### Calculated ionisation energy, minimum direct gap and electron affinity of films that contain phosphorus

This table holds calculated ionisation energy, minimum direct gap and electron affinity for 7 films that contain phosphorus. The calculations used HSE06 as implemented in VASP. The structures used here were first relaxed with PBE.

```
crystal            crystal structure    film  ionisation energy (eV)  minimum direct gap (eV)  electron affinity (eV)
K3P(0001)                   P6_3/mmc  10.1 Å                    2.38                     0.81                     1.7
K4ZnP2(11-20)                   R-3m  14.2 Å                    3.05                     1.00                     2.0
Al5As4P(11-20)                   R3m   4.0 Å                    6.19                     2.87                     3.5
Al4AsP3(11-20)                   R3m   3.9 Å                    6.44                     3.02                     3.5
AlIn2P3(11-20)                  P3m1   8.2 Å                    5.87                     2.32                     3.7
AlIn4As2P3(11-20)                R3m   6.3 Å                    5.60                     1.42                     4.4
B2PN(11-20)                      R3m   7.3 Å                    5.52                     1.81                     4.4
```

K3P(0001) sits at the bottom in minimum direct gap with 0.81 eV. Al4AsP3(11-20) sits at the top with 3.02 eV. Where the minimum direct gap is larger, the ionisation energy is usually higher too. One case against the trend: for B2PN(11-20) the minimum direct gap is 1.81 eV and the ionisation energy is 5.52 eV, for AlIn4As2P3(11-20) the minimum direct gap is 1.42 eV and the ionisation energy is 5.60 eV. The larger minimum direct gap here comes with the lower ionisation energy. The 4 crystals that contain aluminium have a mean minimum direct gap of 2.41 eV, the others one of 1.21 eV.